**The work function and density of states near the Fermi level of films with (0001) faces**

This table gives calculated values of the work function and density of states near the Fermi level for 12 films with (0001) faces. The calculations were carried out with r2SCAN in VASP.

\begin{tabular}{lrrrr}
\hline
crystal & crystal structure & film & work function (eV) & DOS within 0.2 eV of the Fermi level (states/eV per atom) \\
\hline
Sb(0001) & R-3m & 11.0 Å & 4.4 & 0.1 \\
Ti3N2(0001) & R-3c & 9.5 Å & 4.5 & 0.7 \\
La(0001) & hcp & 11.9 Å & 3.3 & 1.8 \\
ScCd3(0001) & P6\_3/mmc & 4.8 Å & 4.1 & 1.1 \\
Mg3Sn(0001) & P6\_3/mmc & 10.3 Å & 3.7 & 0.4 \\
Ni3S2(0001) & R32 & 4.7 Å & 5.4 & 1.2 \\
HfNi3(0001) & R-3m & 12.7 Å & 4.6 & 0.4 \\
V3S4(0001) & P6\_3/m & 8.0 Å & 4.8 & 0.9 \\
LiAg(0001) & – & 10 Å, Ag at the surface & 3.9 & 0.4 \\
BaMo3Te3(0001) & P6\_3/m & 6.8 Å & 3.1 & 1.0 \\
BaMo3Se3(0001) & P6\_3/m & 11.2 Å & 3.1 & 0.5 \\
Pt4B(0001) & R-3m & 15.8 Å & 5.5 & 0.7 \\
\hline
\end{tabular}

In this table, the density of states near the Fermi level and the work function show no clear relation to each other.